CP2K calculations with PBE gave the mean nearest-neighbour distance and effective electron mass of the 8 crystals that contain sulfur in the table.

\begin{tabular}{lrr}
\hline
crystal & mean nearest-neighbour distance (Å) & electron mass (mₑ) \\
\hline
Pb6SeS5 (C2/m) & 3.0160 & 0.152 \\
LuYS3 (R32) & 2.6835 & 0.913 \\
Ge2TeS (Cm) & 2.6330 & 0.200 \\
Sc2GeSe3S (Imm2) & 2.6166 & 0.447 \\
In2SeS (Pmn2\_1) & 2.6141 & 0.311 \\
CaZnCdS3 (P3m1) & 2.4920 & 0.179 \\
GaCd2CuS4 (I-42m) & 2.3977 & 0.089 \\
LiAlS2 (Pmmm) & 2.3849 & 0.521 \\
\hline
\end{tabular}

Here the effective electron mass gives no clear indication of the mean nearest-neighbour distance. Pb6SeS5 has the largest mean nearest-neighbour distance in the table (3.0160 Å), and LiAlS2 has the smallest mean nearest-neighbour distance (2.3849 Å).